**Densities of states near the Fermi level of crystals of four elements**

For 17 crystals of four elements, the densities of states near the Fermi level were calculated with r2SCAN using VASP, and the results are collected below. The crystal structures were relaxed with LDA before these calculations. The mean atomic mass needs no calculation, since the formula alone fixes it.

| crystal | mean atomic mass (u) | DOS within 0.2 eV of the Fermi level (states/eV per atom) |
|---|---|---|
| HfMoCN (P3m1) | 75.1 | 0.338 |
| La2AlRuO6 (P4/mmm) | 50.2 | 0.258 |
| ZrHfTa2Si4 (Pm) | 93.0 | 0.357 |
| BaHfAg2Sb4 (P4mm) | 127.3 | 0.348 |
| BaMn2BiSb (P3m1) | 115.6 | 0.160 |
| Fe2CoNiB2 (Fmm2) | 41.8 | 0.584 |
| Cd4SnTe2S3 (I4mm) | 92.0 | 0.138 |
| Zn2SnTeSe2 (I4/mmm) | 89.2 | 0.223 |
| TaSnPb2O6 (P4/mmm) | 81.0 | 0.362 |
| TaNi3CuW (R3m) | 100.7 | 1.114 |
| TaVCrC (P-3m1) | 74.0 | 0.613 |
| ZnCu2SnO4 (P-3m1) | 46.9 | 0.356 |
| Ni2PdPtSi2 (P3m1) | 79.2 | 0.380 |
| MnFeNiPt (Cmmm) | 91.1 | 0.484 |
| AlInSbN (R3m) | 69.4 | 0.212 |
| HfNb2CN2 (P3m1) | 67.4 | 0.393 |
| LaMn2BiSb (P3m1) | 115.9 | 0.476 |

The mean atomic mass does not follow the density of states near the Fermi level in any clear way here. The highest density of states near the Fermi level belongs to TaNi3CuW, and the lowest to Cd4SnTe2S3. ZrHfTa2Si4 and ZnCu2SnO4 have nearly the same density of states near the Fermi level (0.357 states/eV per atom and 0.356 states/eV per atom) but clearly different mean atomic masses (93.0 u and 46.9 u).